We calculate the maximum gap near the Fermi level and outward shift of the neighbours of 10 point defects in crystals that contain cadmium with PBE, using SIESTA 5.4.2, and collect the results in the table below.

| crystal | crystal structure | defect | max. gap near the Fermi level (eV) | mean outward shift of neighbours (Å) |
|---|---|---|---|---|
| Zn2CdO3 | P3m1 | O vacancy (next to 4 Zn), cell of 23 atoms | 0.42 | −0.105 |
| CdPb5TeS5 | Cm | Pb vacancy (site 5 of 5), cell of 23 atoms | 0.65 | 0.194 |
| Cd8Te3Se5 | Cm | Cd vacancy (site 7 of 8), cell of 31 atoms | 0.71 | −0.197 |
| Zn2CdSeS2 | P3m1 | S vacancy (next to 1 Cd and 3 Zn), cell of 23 atoms | 0.79 | −0.209 |
| Cd4Te2SeS | P3m1 | Se vacancy, cell of 31 atoms | 0.82 | −0.105 |
| Cd4SeS3 | P-43m | S-on-Se antisite, cell of 32 atoms | 1.00 | −0.088 |
| ZnCd3S4 | P3m1 | Cd vacancy (site 2 of 3), cell of 31 atoms | 1.49 | −0.158 |
| CdS | zinc blende | S vacancy, cell of 31 atoms | 1.72 | −0.291 |
| CdZnS2 | P3m1 | S vacancy (next to 3 Cd and 1 Zn), cell of 35 atoms | 1.90 | −0.281 |
| CdF2 | – | Cd vacancy, sheet, cell of 35 atoms | 4.02 | 0.300 |

In this table the maximum gap near the Fermi level and the outward shift of the neighbours show no clear relation. The largest value of the outward shift of the neighbours belongs to the Cd vacancy in CdF2 (0.300 Å) and the smallest to the S vacancy in CdS (−0.291 Å).